The table lists the substitution energy, distance to the site's neighbours and maximum gap near the Fermi level of 14 zinc-doped crystals. The values were calculated with r2SCAN in the unnamed plane-wave code.

| crystal | crystal structure | defect | substitution energy (eV) | mean distance to neighbours (Å) | max. gap near the Fermi level (eV) |
|---|---|---|---|---|---|
| Al2InSb3 | Cm | Zn-doped, cell of 24 atoms | 0.684 | 2.6519 | 1.040 |
| Cd2Sn2AsP3 | C2 | Zn-doped, cell of 32 atoms | -0.202 | 2.4495 | 0.602 |
| MgGeO3 | R-3 | Zn-doped, cell of 40 atoms | 2.914 | 2.1337 | 4.462 |
| Ga3InP4 | Amm2 | Zn-doped, cell of 32 atoms | 0.491 | 2.3395 | 1.466 |
| GaAlAs2 | Cm | Zn-doped, cell of 36 atoms | 0.986 | 2.4443 | 1.584 |
| CdSiP2 | I-42d | Zn-doped, cell of 32 atoms | 1.854 | 2.3481 | 1.658 |
| Al2GaP3 | P3m1 | Zn-doped, cell of 24 atoms | 1.203 | 2.3658 | 1.702 |
| CaF2 | fluorite | Zn-doped, cell of 24 atoms | 5.590 | 2.2814 | 7.095 |
| Sc2AlGaO6 | R3 | Zn-doped, cell of 40 atoms | 3.164 | 2.0751 | 4.531 |
| GaCuSiSe4 | I-4 | Zn-doped, cell of 35 atoms | 0.589 | 2.4476 | 1.957 |
| AlBN2 | Pmc2_1 | Zn-doped, cell of 64 atoms | 3.597 | 1.9605 | 4.675 |
| Ga3InSe4 | – | Zn-doped, sheet, cell of 32 atoms | 0.768 | 2.4525 | 1.463 |
| GeO2 | P3_121 | Zn-doped, cell of 27 atoms | 5.557 | 1.8707 | 3.252 |
| Mg3TeS2 | P3m1 | Zn-doped, cell of 24 atoms | 0.922 | 2.5399 | 1.948 |

Most crystals with a higher substitution energy show a smaller distance to the site's neighbours. Zn-doped Mg3TeS2 and Zn-doped Ga3InP4 are an exception. Zn-doped Mg3TeS2 has the higher substitution energy (0.922 eV against 0.491 eV). Yet its distance to the site's neighbours is larger, at 2.5399 Å against 2.3395 Å.

All defects here are neutral, and their energies refer to atoms exchanged with the pure elements.